Runs with PW91 in SIESTA give the density and volume per atom of 11 crystals of space group Imm2 shown below. The calculations do not produce the mean atomic mass. The formula determines it.

```
crystal      mean atomic mass (u)  density (g/cm³)  volume per atom (Å³)
GaIn2Sb3                      111             5.31                34.621
AlGaTlSb3                     111             5.54                33.295
MgPb2TeSe2                    121             6.82                29.388
Ga3AsP2                        58             4.32                22.179
BaSrTi2O6                      42             5.39                12.833
HfTa2Nb2C5                     79            11.32                11.529
HfTaNb2MoC5                    70            10.23                11.379
HfNb2Mo2C5                     62             9.12                11.217
TaNbN2                         75            11.40                10.994
TaVN2                          65            10.87                 9.925
TaCrN2                         65            11.12                 9.746
```

- The density is highest for TaNbN2, at 11.40 g/cm³, and lowest for Ga3AsP2, at 4.32 g/cm³.
- Sorting by volume per atom roughly reverses the order by density: the larger the volume per atom, the lower the density, on the whole.
- Exceptions exist, among them AlGaTlSb3 and Ga3AsP2. The volume per atom of AlGaTlSb3 is larger (33.295 Å³ versus 22.179 Å³), while its density is higher (5.54 g/cm³ versus 4.32 g/cm³).
- Density is mean atomic mass over volume per atom. For AlGaTlSb3 the volume per atom is larger than for Ga3AsP2, but the mean atomic mass is also larger, 111 u against 58 u. That is why AlGaTlSb3 ends up denser.
- Splitting the table gives a mean density of 10.99 g/cm³ for the 5 crystals that contain tantalum and 6.08 g/cm³ for the rest.